### Point defects in crystals that contain bismuth: gap between filled and empty levels and maximum atomic spin moment

I calculated the gap between filled and empty levels and maximum atomic spin moment of 8 point defects in crystals that contain bismuth with PBE+D3(BJ), using GPAW, and collected the results in the following table.

\begin{tabular}{lrrrr}
\hline
crystal & crystal structure & defect & gap between filled and empty levels (eV) & max. spin moment of an atom (μB) \\
\hline
BiTe & P-3m1 & Bi vacancy (site 3 of 3), cell of 35 atoms & 0.0 & 0.07 \\
Bi4I3Br & Cm & Si-doped, cell of 24 atoms & 0.1 & 0.16 \\
BiSbBr6 & R3 & Si-doped, cell of 32 atoms & 0.3 & 0.25 \\
BiF5 & I4/m & Hf-doped, cell of 24 atoms & 1.2 & 0.38 \\
BiSbTe3 & R3m & Ti-doped, cell of 35 atoms & 0.0 & 0.64 \\
BiSb3Te6 & Cm & Ti-doped, cell of 30 atoms & 0.0 & 0.69 \\
MnBi2Te4 & R-3m & Cu-doped, cell of 28 atoms & 0.0 & 3.96 \\
MnBi2Te2Se2 & R-3m & Se vacancy, cell of 27 atoms & 0.1 & 4.19 \\
\hline
\end{tabular}

The largest maximum atomic spin moment in the table was found for the Se vacancy in MnBi2Te2Se2, at 4.19 μB, while the smallest maximum atomic spin moment was that of the Bi vacancy in BiTe, at 0.07 μB. Across the table, the gap between filled and empty levels did not follow the maximum atomic spin moment in any clear way. The mean maximum atomic spin moment was 1.91 μB for the 5 crystals that contain tellurium and 0.26 μB for the remaining ones.